Entries: 11 crystals that contain phosphorus. Columns: minimum direct gaps, as calculated with PBE in GPAW. Geometries come from an earlier relaxation with PBEsol. The mean atomic mass follows directly from the formula and is not a calculated value.

```
crystal	structure	minimum direct gap (eV)	mean atomic mass (u)
Li4PC2N3	Amm2	2.237	12.48
BPC2	Pmm2	0.899	16.45
BaGeP2O8	C2/m	4.407	33.33
Al3GaP4	P-43m	1.659	34.32
Al2GaP3	Cc	1.945	36.10
Al3AsP2	Cc	1.715	36.30
NaZnP	P4/nmm	0.958	39.78
Al3SbP2	P3m1	0.756	44.11
Ga4SbAs2P3	Cm	0.596	64.34
Ga3In5P8	C2	0.591	64.44
Ga4As3P	Pmm2	0.858	66.83
```

BaGeP2O8 has the largest minimum direct gap (4.407 eV), Ga3In5P8 the smallest (0.591 eV). Where the minimum direct gap is larger, the mean atomic mass is lower in most cases. The comparison between Al2GaP3 and BPC2 breaks the pattern. The minimum direct gap is 1.945 eV for Al2GaP3 and 0.899 eV for BPC2, but the mean atomic mass of Al2GaP3, 36.10 u, is higher than the 16.45 u found for BPC2.